## Computed density and volume per atom of selected crystals that contain cobalt

Table contents: density and volume per atom of 9 crystals that contain cobalt, from PBE calculations performed with GPAW. The mean atomic mass column is obtained from composition alone, not from the calculations.

| crystal | density (g/cm³) | volume per atom (Å³) | mean atomic mass (u) |
|---|---|---|---|
| Na2LiCo3O6 (C2/m) | 4.9 | 9.3 | 27.14 |
| Ti2Co3Si3Ge (Amm2) | 6.0 | 13.2 | 47.71 |
| LaCo2P2 (I4/mmm) | 6.6 | 16.1 | 63.74 |
| TiCo2PtSi4 (Pm) | 7.2 | 13.7 | 59.14 |
| AlCoCu2 (P2/m) | 7.3 | 12.0 | 53.25 |
| FeCo (Cmmm) | 8.3 | 11.5 | 57.39 |
| ZrCo6Ge6 (P6/mmm) | 8.5 | 13.3 | 67.74 |
| GaCo2As (P2_1) | 8.6 | 12.7 | 65.63 |
| Cd3CoAgAu3 (P4mm) | 12.5 | 18.1 | 136.87 |

Among the listed crystals, density is highest for Cd3CoAgAu3 (12.5 g/cm³) and lowest for Na2LiCo3O6 (4.9 g/cm³). In most cases the mean atomic mass is higher where the density is higher.

AlCoCu2 deviates from this trend: its density (7.3 g/cm³) exceeds that of LaCo2P2 (6.6 g/cm³), yet its mean atomic mass (53.25 u) is lower than that of LaCo2P2 (63.74 u). LaCo2P2 is the less dense of the two even though its atoms are heavier. The reason is volume: its volume per atom is 16.1 Å³, compared with 12.0 Å³ for AlCoCu2, and density equals mean atomic mass divided by volume per atom.